In this example we look at 11 hafnium-doped crystals. For each of them the table gives the change in volume per atom, distance to the site's neighbours and substitution energy, all calculated with MACE-MPA-0 using MACE.

<table>
<tr><th>crystal</th><th>crystal structure</th><th>defect</th><th>change in volume (%)</th><th>mean distance to neighbours (Å)</th><th>substitution energy (eV)</th></tr>
<tr><td>Ti3Ta3Al2C4</td><td>P3m1</td><td>Hf-doped, cell of 48 atoms</td><td>0.917</td><td>2.20</td><td>0.110</td></tr>
<tr><td>Zr2SiGeO8</td><td>I-4</td><td>Hf-doped, cell of 24 atoms</td><td>-0.778</td><td>2.22</td><td>-0.494</td></tr>
<tr><td>MoN</td><td>P6_3/mmc</td><td>Hf-doped, cell of 72 atoms</td><td>0.749</td><td>2.22</td><td>-1.946</td></tr>
<tr><td>Zr2N</td><td>P4_2/mnm</td><td>Hf-doped, cell of 24 atoms</td><td>-0.300</td><td>2.24</td><td>-0.053</td></tr>
<tr><td>ZnCuAgSnSe4</td><td>I-4</td><td>Hf-doped, cell of 32 atoms</td><td>-0.437</td><td>2.55</td><td>-1.864</td></tr>
<tr><td>WSi2</td><td>I4/mmm</td><td>Hf-doped, cell of 27 atoms</td><td>1.087</td><td>2.67</td><td>0.299</td></tr>
<tr><td>TaSi2</td><td>P6_422</td><td>Hf-doped, cell of 27 atoms</td><td>1.096</td><td>2.73</td><td>0.270</td></tr>
<tr><td>LaSb</td><td>rock salt</td><td>Hf-doped, cell of 32 atoms</td><td>-2.456</td><td>3.06</td><td>2.081</td></tr>
<tr><td>YB6</td><td>Pm-3m</td><td>Hf-doped, cell of 56 atoms</td><td>0.523</td><td>3.08</td><td>2.380</td></tr>
<tr><td>Zr4AlPb</td><td>P-6m2</td><td>Hf-doped, cell of 36 atoms</td><td>-0.163</td><td>3.11</td><td>0.372</td></tr>
<tr><td>Pa</td><td>fcc</td><td>Hf-doped, cell of 27 atoms</td><td>-0.585</td><td>3.26</td><td>0.224</td></tr>
</table>

As a rule of thumb for this table, a higher substitution energy mostly comes with a larger distance to the site's neighbours, even if not every pair of crystals follows it. We should not expect the rule to hold for every pair. For Hf-doped Ti3Ta3Al2C4 and Hf-doped ZnCuAgSnSe4, the substitution energy values are 0.110 eV and -1.864 eV, so Hf-doped Ti3Ta3Al2C4 has the higher one, but the distance to the site's neighbours values are 2.20 Å and 2.55 Å, and the distance to the site's neighbours of Hf-doped Ti3Ta3Al2C4 is smaller. If we sort the table by substitution energy, Hf-doped YB6 comes out on top with 2.380 eV, and Hf-doped MoN sits at the bottom with -1.946 eV.

The defect energies shown are for neutral defects, with atoms exchanged with the pure elements.